Data set: distance to the site's neighbours and change in volume per atom of point defects in crystals that contain carbon

Here we report the distance to the site's neighbours and change in volume per atom for 9 point defects in crystals that contain carbon, all calculated with PBE using VASP 6.6.1.

```
crystal,crystal structure,defect,mean distance to neighbours (Å),change in volume (%)
HfTa3C4,Pm-3m,"P-doped, cell of 32 atoms",2.429,2.860
Hf4CN3,Pm-3m,25% P,2.429,2.937
TiSiC2,P3m1,"As-doped, cell of 36 atoms",2.414,3.244
Al2CO,Ima2,"Se-doped, cell of 32 atoms",2.356,5.726
Ta4NbC5,R-3m,25% W,2.206,-1.345
Ti2C,Fd-3m,25% B,2.165,2.130
Si2GeC,R3m,25% P,2.122,-0.962
Si5PbC6,P3m1,"Al-doped, cell of 36 atoms",2.031,0.717
MoSiC2,P3m1,"Cr-doped, cell of 32 atoms",1.944,-1.042
```

At 5.726 %, the change in volume per atom of Se-doped Al2CO is the largest in the table. Ta4NbC5 with 25% W sits at the other end with -1.345 %. As a rule, though not without exceptions, the distance to the site's neighbours is larger where the change in volume per atom is larger. The tendency does not hold for Al-doped Si5PbC6 and Ta4NbC5 with 25% W. Although Al-doped Si5PbC6 has a larger change in volume per atom (0.717 %, against -1.345 % for Ta4NbC5 with 25% W), its distance to the site's neighbours of 2.031 Å is smaller than the 2.206 Å of Ta4NbC5 with 25% W.